# Table of maximum gap near the Fermi level, change in volume per atom, distance to the site's neighbours and maximum atomic spin moment for zirconium-doped crystals that contain oxygen

The table lists the maximum gap near the Fermi level, change in volume per atom, distance to the site's neighbours and maximum atomic spin moment of 6 zirconium-doped crystals that contain oxygen, calculated with PBEsol in the unnamed plane-wave code.

```
crystal    crystal structure                      defect  max. gap near the Fermi level (eV)  change in volume (%)  mean distance to neighbours (Å)  max. spin moment of an atom (μB)
LaAlO3                  R-3c  Zr-doped, cell of 40 atoms                                3.05                -0.311                             2.61                             0.329
Lu2NbVO8                 I-4  Zr-doped, cell of 24 atoms                                2.57                -2.329                             2.21                             0.348
Ba2LaTaO6                R-3  Zr-doped, cell of 40 atoms                                3.63                 0.774                             2.09                             0.130
Li2TaNbO6                 R3  Zr-doped, cell of 40 atoms                                3.46                 1.214                             2.08                             0.088
La2TiBiO6                 R3  Zr-doped, cell of 40 atoms                                1.56                 1.125                             2.03                             0.107
Ba3V2O8                 R-3m  Zr-doped, cell of 26 atoms                                3.08                 2.984                             1.95                             0.362
```

For Zr-doped Ba3V2O8, a maximum atomic spin moment of 0.362 μB is obtained, the largest in the table. The smallest, 0.088 μB, is obtained for Zr-doped Li2TaNbO6. No clear relation between the maximum gap near the Fermi level and the maximum atomic spin moment is found in this table.